# Computed density of states near the Fermi level and defect formation energy for oxygen interstitials

I computed the density of states near the Fermi level and defect formation energy of 8 oxygen interstitials at the r2SCAN+D3(BJ) level with the unnamed code, and the table below summarizes the values.

| crystal | crystal structure | defect | DOS within 0.4 eV of the Fermi level (states/eV per atom) | defect formation energy (eV) |
|---|---|---|---|---|
| La2CuIr4Si3 | P-4m2 | O interstitial, cell of 31 atoms | 0.427 | -2.2 |
| SnO | P4/nmm | O interstitial, +1.2% biaxial strain in the (001) plane, cell of 33 atoms | 0.004 | 1.0 |
| TaMo3S8 | Pmm2 | O interstitial, cell of 25 atoms | 0.205 | -0.1 |
| Hf2Pd | antifluorite | O interstitial, cell of 25 atoms | 1.098 | -3.5 |
| Hf3CN2 | I4/mmm | O interstitial, cell of 31 atoms | 0.195 | 0.1 |
| PtTe2 | CdI2 type | O interstitial, cell of 28 atoms | 0.308 | -0.1 |
| TiNb2PtS8 | P3m1 | O interstitial, cell of 37 atoms | 0.355 | -0.3 |
| TaSe2 | P6_3/mmc | O interstitial, cell of 25 atoms | 0.405 | -1.4 |

The O interstitial in SnO has the highest defect formation energy in the table, at 1.0 eV, while the lowest defect formation energy, -3.5 eV, belongs to the O interstitial in Hf2Pd. The density of states near the Fermi level and the defect formation energy mostly move in opposite directions in this table: a higher density of states near the Fermi level usually goes with a lower defect formation energy.

The defects are neutral, and their energies are for atoms exchanged with the pure elements.